# Computed defect formation energy and outward shift of the neighbours of selected point defects in crystals that contain silicon

The table below lists the defect formation energy and outward shift of the neighbours of 8 point defects in crystals that contain silicon, all calculated with PET-OMAD-S in UPET.

```
crystal   crystal structure                                                       defect  defect formation energy (eV)  mean outward shift of neighbours (Å)
Pd2Si                 P-62m            Pd-on-Si antisite (site 2 of 2), cell of 27 atoms                         1.347                                 0.107
SiC                  P6_3mc                    C vacancy (site 2 of 3), cell of 47 atoms                         3.275                                 0.073
V3Si                  Pm-3n                           V-on-Si antisite, cell of 32 atoms                         0.104                                 0.006
Ta2Si                I4/mcm                          Si-on-Ta antisite, cell of 24 atoms                         0.930                                −0.011
Ti3NbSi4               Pmmm                   Si vacancy (site 2 of 2), cell of 31 atoms                         1.996                                −0.031
SiGe3                  C2/m  Si-on-Ge antisite (next to 2 Ge and 2 Si), cell of 32 atoms                         0.027                                −0.039
WMo2Si6                C222    Si vacancy (next to 2 Mo, 5 Si and 3 W), cell of 35 atoms                         1.037                                −0.045
PtIrSi2              P2_1/m                                 Ir vacancy, cell of 31 atoms                         2.143                                −0.063
```

The outward shift of the neighbours and the defect formation energy do not appear to be related in any obvious way here.